Computed ionisation energy, electron affinity and minimum direct gap across films that contain antimony

In the following table, 9 films that contain antimony are compared by their ionisation energy, electron affinity and minimum direct gap, each value calculated with LDA in CP2K 2026.2. All calculations start from structures relaxed earlier with PBE.

| crystal | crystal structure | film | ionisation energy (eV) | electron affinity (eV) | minimum direct gap (eV) |
|---|---|---|---|---|---|
| Ga6Sb3AsP2(10-10) | P31m | 6.2 Å | 5.20 | 4.772 | 0.902 |
| InSb(110) | zinc blende | 7.0 Å | 4.78 | 4.497 | 0.730 |
| Al4GaSb2As3(11-20) | R3m | 8.4 Å | 5.14 | 4.232 | 1.255 |
| Al2In3Sb3As2(100) | Imm2 | 8.9 Å | 4.80 | 4.164 | 0.640 |
| Ge2Sb2Te5(010) | Cm | 6.1 Å | 4.83 | 4.128 | 0.730 |
| Al2GaIn2Sb5(100) | Imm2 | 9.1 Å | 4.88 | 4.064 | 0.857 |
| BiSbTe2S(010) | C2/m | 4.2 Å | 5.26 | 3.994 | 1.335 |
| Al2Ga3Sb3As2(11-20) | R3m | 4.3 Å | 5.22 | 3.947 | 1.465 |
| Al2Ga2SbAs3(11-20) | R3m | 4.2 Å | 5.43 | 3.801 | 1.733 |

- Where the ionisation energy is higher, the minimum direct gap is mostly larger too.
- For Ga6Sb3AsP2(10-10) and Al4GaSb2As3(11-20) the tendency does not hold. With 5.20 eV, the ionisation energy of Ga6Sb3AsP2(10-10) is higher than the 5.14 eV of Al4GaSb2As3(11-20), yet its minimum direct gap, 0.902 eV, is smaller than 1.255 eV.
- A mean minimum direct gap of 0.742 eV is found for the 3 crystals that contain indium, compared with 1.237 eV for the others.
- Ga6Sb3AsP2(10-10) and Al2Ga3Sb3As2(11-20) have nearly the same ionisation energy, 5.20 eV and 5.22 eV, but clearly different minimum direct gap, 0.902 eV and 1.465 eV.
- At one end of the range lies Al2Ga2SbAs3(11-20), with a minimum direct gap of 1.733 eV. At the other lies Al2In3Sb3As2(100), with 0.640 eV.